# Calculated distance to the site's neighbours and density of states near the Fermi level of point defects in crystals that contain lead

Below are r2SCAN values of distance to the site's neighbours and density of states near the Fermi level for 9 point defects in crystals that contain lead, all calculated with the unnamed plane-wave code.

\begin{tabular}{lrrrr}
\hline
crystal & crystal structure & defect & mean distance to neighbours (Å) & DOS within 0.4 eV of the Fermi level (states/eV per atom) \\
\hline
La5Pb3 & P6\_3/mcm & K-doped, cell of 32 atoms & 3.560 & 0.787 \\
NbPb2 & P6\_222 & 11.1\% Mo & 3.123 & 0.565 \\
MgAu2Sn2Pb & R3m & 12.5\% Ge & 2.663 & 0.392 \\
NbPbS2 & P6\_3/mmc & Te-doped, cell of 32 atoms & 2.747 & 0.324 \\
SiGe4Sn2Pb & Pm & 25\% Bi & 2.766 & 0.256 \\
TiRuPb2O6 & I4/m & 16.7\% F & 2.255 & 0.224 \\
Si3Ge5Pb2 & I-4m2 & 10\% P & 2.528 & 0.180 \\
Si4Ge4PbC & Imm2 & 12.5\% Sb & 2.582 & 0.154 \\
Si5Ge5Pb2 & P3m1 & Bi-doped, cell of 36 atoms & 2.624 & 0.145 \\
\hline
\end{tabular}

The density of states near the Fermi level is usually higher where the distance to the site's neighbours is larger. Compared with TiRuPb2O6 with 16.7% F, Bi-doped Si5Ge5Pb2 has a larger distance to the site's neighbours (2.624 Å versus 2.255 Å) and yet a lower density of states near the Fermi level (0.145 states/eV per atom versus 0.224 states/eV per atom). Values of density of states near the Fermi level range from 0.145 states/eV per atom for Bi-doped Si5Ge5Pb2 to 0.787 states/eV per atom for K-doped La5Pb3.